Listed: density and volume per atom of 16 crystals of space group R-3m that contain sulfur, computed with MACE-MPA-0 in MACE. Mean atomic masses are taken from the formulas, not from the calculations.

| crystal | density (g/cm³) | volume per atom (Å³) | mean atomic mass (u) |
|---|---|---|---|
| Mg6CuS7 | 2.9 | 17.5 | 30.99 |
| AlCuS2 | 3.4 | 18.7 | 38.66 |
| Sc3S2 | 3.4 | 19.5 | 39.80 |
| TiCuS2 | 4.0 | 18.1 | 43.88 |
| LiInS2 | 4.1 | 19.0 | 46.47 |
| Fe3Ru3S8 | 5.5 | 15.8 | 51.94 |
| CeTiS2 | 5.6 | 18.7 | 63.03 |
| MgSn3S4 | 4.5 | 23.4 | 63.58 |
| SrCd4S5 | 5.2 | 22.1 | 69.76 |
| RbSmS2 | 4.3 | 29.1 | 74.99 |
| CsLaS2 | 4.2 | 33.2 | 83.98 |
| RbBiS2 | 5.0 | 29.7 | 89.64 |
| PbSnS2 | 6.2 | 26.2 | 97.51 |
| ZnPb3S4 | 7.0 | 24.2 | 101.90 |
| Hg4SnS5 | 8.0 | 22.3 | 108.14 |
| Rh3Pb2S2 | 9.6 | 19.4 | 112.46 |

The highest density is found for Rh3Pb2S2 (9.6 g/cm³), the lowest for Mg6CuS7 (2.9 g/cm³). A higher density mostly goes with a higher mean atomic mass here.

Compare Fe3Ru3S8 (density 5.5 g/cm³, mean atomic mass 51.94 u) with CsLaS2 (density 4.2 g/cm³, mean atomic mass 83.98 u). Fe3Ru3S8 has the higher density, yet the lower mean atomic mass. CsLaS2 has the heavier atoms but is still less dense than Fe3Ru3S8. Its atoms take up more room (33.2 Å³ against 15.8 Å³ per atom), and density is mean atomic mass over volume per atom. That explains the difference. Averaged over the 3 crystals that contain lead, the density is 7.6 g/cm³. Over the remaining crystals it is 4.6 g/cm³.